The table below lists the density, density of states at the Fermi level and volume per atom of 7 crystals of three elements, calculated with rev-vdW-DF2 in Quantum ESPRESSO 7.5.

```
crystal        density (g/cm³)  DOS at the Fermi level (states/eV per atom)  volume per atom (Å³)
WSbI (P-6m2)             9.898                                        0.916                24.185
WAsI (P-6m2)             9.917                                        0.955                21.526
TaAlW (P-6m2)           12.950                                        0.622                16.745
CuBiH4 (Cmmm)            6.798                                        0.210                11.260
WBiI (P-6m2)            11.302                                        0.970                25.453
CuPbO2 (P4mm)            8.473                                        0.216                14.834
TiAlW (P-6m2)            9.090                                        0.443                15.752
```

For most pairs of crystals in the table, the one with the larger volume per atom also has the higher density of states at the Fermi level. An exception is WSbI. Its volume per atom (24.185 Å³) is larger than that of WAsI (21.526 Å³), yet its density of states at the Fermi level, 0.916 states/eV per atom, is lower than the 0.955 states/eV per atom of WAsI.